I ran vdW-DF-C09 calculations in SIESTA 5.4.2 for 11 point defects in crystals that contain magnesium, and the table collects the resulting gap between filled and empty levels and maximum atomic spin moment. Before these calculations, the structures had been relaxed with a different method, PBEsol.

| crystal | crystal structure | defect | gap between filled and empty levels (eV) | max. spin moment of an atom (μB) |
|---|---|---|---|---|
| Mg2VBr6 | P-31m | Zn-doped, cell of 27 atoms | 0.8 | 2.83 |
| Mg4Se3S | Pm | As-doped, cell of 32 atoms | 0.4 | 0.60 |
| MgCdSeS | R3m | As-doped, cell of 28 atoms | 0.1 | 0.53 |
| Mg3CdO4 | Amm2 | Ag-doped, cell of 32 atoms | 0.1 | 0.36 |
| MgZn3O4 | Pm | 6.25% N | 0.0 | 0.51 |
| Mg2SiO4 | spinel | 25% Ga | 0.0 | 0.15 |
| MgTiB2O6 | R-3 | B vacancy, cell of 39 atoms | 0.0 | 0.56 |
| Mg4SiGeO8 | I-4 | Mg vacancy, cell of 27 atoms | 0.0 | 0.34 |
| Mg2OsH6 | Fm-3m | Na-doped, cell of 36 atoms | 0.0 | 0.21 |
| Mg2TiSiO6 | R3 | In-doped, cell of 40 atoms | 0.0 | 0.12 |
| MgZnCd2O4 | Pm | Cd vacancy (site 2 of 2), cell of 31 atoms | 0.0 | 0.28 |

Looking at the maximum atomic spin moment, the range runs from 0.12 μB for In-doped Mg2TiSiO6 up to 2.83 μB for Zn-doped Mg2VBr6. If you compare gaps between filled and empty levels and maximum atomic spin moments, the crystals with the larger gaps between filled and empty levels mostly also have the larger maximum atomic spin moments. Ag-doped Mg3CdO4 goes against this. Its gap between filled and empty levels is larger than that of the B vacancy in MgTiB2O6 (0.1 eV against 0.0 eV), yet its maximum atomic spin moment is smaller (0.36 μB against 0.56 μB). The 7 crystals that contain oxygen have a mean maximum atomic spin moment of 0.33 μB, while the rest average 1.04 μB.